This table summarises the maximum atomic spin moment, density of states near the Fermi level and degree of spin polarisation near the Fermi level of 13 crystals of three elements. The values are not measured but were calculated with WC in FLEUR. Relaxation of the crystal structures was carried out in advance with r2SCAN. Unlike the other quantities, the mean atomic mass is not calculated but derived from the chemical formula.

```
crystal          structure  max. spin moment of an atom (μB)  DOS within 0.2 eV of the Fermi level (states/eV per atom)  mean atomic mass (u)  degree of spin polarisation (%)
Mn4In5Ni            P4/mmm                               3.4                                                        0.7                    85                               42
Mn2CoPt             P4/mmm                               3.4                                                        0.5                    91                               74
Fe2PdPt5            I4/mmm                               3.3                                                        1.1                   149                               40
MnCo5Pd2            I4/mmm                               3.2                                                        1.1                    70                               59
Fe2NiPt5            I4/mmm                               3.2                                                        1.0                   143                               50
MnCo5Pt2            I4/mmm                               3.1                                                        1.2                    92                               42
Fe2PtPb              F-43m                               2.9                                                        0.6                   128                               16
Fe2PtSn              F-43m                               2.9                                                        0.6                   106                               31
MnCo5Ni2            I4/mmm                               2.8                                                        1.2                    58                               34
MnFe3Co2             P-3m1                               2.6                                                        1.0                    57                               30
Mn4Al5Co            P4/mmm                               2.4                                                        0.5                    41                               30
SrRuO3    cubic perovskite                               1.0                                                        0.5                    47                                6
NiBiO3                Imma                               0.4                                                        0.4                    63                                9
```

Mn2CoPt stands at the upper end of the range, with a degree of spin polarisation near the Fermi level of 74 %, and SrRuO3 at the lower end, with 6 %. The maximum atomic spin moment and the degree of spin polarisation near the Fermi level rise together in most cases, though not in every pair of crystals. One departure concerns Mn4In5Ni and MnCo5Pd2. With a maximum atomic spin moment of 3.4 μB, Mn4In5Ni exceeds MnCo5Pd2 (3.2 μB), while its degree of spin polarisation near the Fermi level, at 42 %, is lower than that of MnCo5Pd2, at 59 %. No regular progression of the degree of spin polarisation near the Fermi level is seen when a single element is replaced by heavier members of its group: MnCo5Ni2 34 %, MnCo5Pd2 59 %, MnCo5Pt2 42 %. Separating out the 7 crystals that contain manganese gives a mean degree of spin polarisation near the Fermi level of 44 % for this group and 25 % for the others.